The data set covers 10 point defects in crystals that contain antimony. For each of them the table gives the maximum atomic spin moment, density of states near the Fermi level and defect formation energy, calculated with PBE in VASP.

```
crystal      crystal structure                                       defect  max. spin moment of an atom (μB)  DOS within 0.4 eV of the Fermi level (states/eV per atom)  defect formation energy (eV)
TaCoSb            half-Heusler          Co-on-Ta antisite, cell of 24 atoms                               1.2                                                        0.8                        -1.126
GdYSb2                    R-3m           Gd-on-Y antisite, cell of 28 atoms                               6.8                                                        0.3                         0.010
Ta3Mn3Sb2                 Pmm2  Mn vacancy (14-fold site), cell of 31 atoms                               2.5                                                        0.8                         0.723
Co2Cu2SbAs                P4mm          Cu-on-Sb antisite, cell of 24 atoms                               0.0                                                        0.7                         0.881
Mn2CoCuSb2                 R3m                 Co vacancy, cell of 23 atoms                               3.9                                                        0.4                         0.899
MnNiSb            half-Heusler                 Ni vacancy, cell of 23 atoms                               3.8                                                        0.4                         1.146
Rb4FeSbCl12             P4/mmm   Cl vacancy (site 2 of 4), cell of 35 atoms                               3.7                                                        0.2                         1.161
CrSb2                   I4/mcm                 Sb vacancy, cell of 23 atoms                               2.5                                                        0.7                         1.191
MnPtSb            half-Heusler                 Pt vacancy, cell of 23 atoms                               3.9                                                        0.3                         1.879
FeSb3                     Im-3          Fe-on-Sb antisite, cell of 32 atoms                               2.6                                                        0.8                         2.392
```

In this table the Gd-on-Y antisite in GdYSb2 reaches the largest maximum atomic spin moment, 6.8 μB, while the Cu-on-Sb antisite in Co2Cu2SbAs has the smallest maximum atomic spin moment, 0.0 μB. On the whole, a higher density of states near the Fermi level goes with a smaller maximum atomic spin moment in this table. Against this tendency, the maximum atomic spin moment of the Mn vacancy in Ta3Mn3Sb2 (2.5 μB) is larger than that of the Cu-on-Sb antisite in Co2Cu2SbAs (0.0 μB), although the Mn vacancy in Ta3Mn3Sb2 has a higher density of states near the Fermi level (0.8 states/eV per atom against 0.7 states/eV per atom). For the 3 crystals that contain cobalt, the maximum atomic spin moment averages 1.7 μB, against 3.7 μB for the remaining ones.

For the defects, the charge is zero and the reference for exchanged atoms is the pure elements.